The table below lists the volume per atom and formation energy of 13 crystals that contain nitrogen, calculated with SevenNet-l3i5 in SevenNet 0.13.0. The mean atomic mass is not a result of the calculations. It follows directly from the formula.

```
crystal    structure  volume per atom (Å³)  formation energy (eV/atom)  mean atomic mass (u)
ScGaN2          R-3m                 10.71                      -0.975                 35.67
Si5GeN8           Pm                 10.94                      -0.948                 23.22
HfSi2CN2        P3m1                 10.98                      -0.430                 45.78
Sc2CoSiN4      P-6m2                 11.29                      -0.824                 29.12
Sc5InN6         Cmmm                 11.79                      -1.565                 35.30
Zr2NbN3        P-3m1                 11.82                      -1.454                 52.90
Si2N2O        Cmc2_1                 12.17                      -1.669                 20.04
TaWN2           P3m1                 12.50                      -0.411                 98.20
SiGeSnN4      P2_1/m                 13.43                      -0.251                 39.35
GaIn3N4           Cm                 14.91                      -0.067                 58.78
AlIn5N6         P31m                 15.05                      -0.184                 57.09
ScIn3N4           Cm                 15.71                      -0.363                 55.68
AgHgN          P-6m2                 19.58                       0.860                107.49
```

At the upper end of the formation energy values is AgHgN with 0.860 eV/atom. At the lower end is Si2N2O with -1.669 eV/atom. The mean atomic mass and the formation energy broadly rise together. Crystals with a higher mean atomic mass mostly also have a higher formation energy. An exception is Zr2NbN3: its mean atomic mass (52.90 u) is higher than that of Sc2CoSiN4 (29.12 u), yet its formation energy (-1.454 eV/atom) is lower than that of Sc2CoSiN4 (-0.824 eV/atom). Sc5InN6 and Si5GeN8 form a further exception: Sc5InN6 has the higher mean atomic mass (35.30 u against 23.22 u), yet its formation energy of -1.565 eV/atom is lower than the -0.948 eV/atom of Si5GeN8.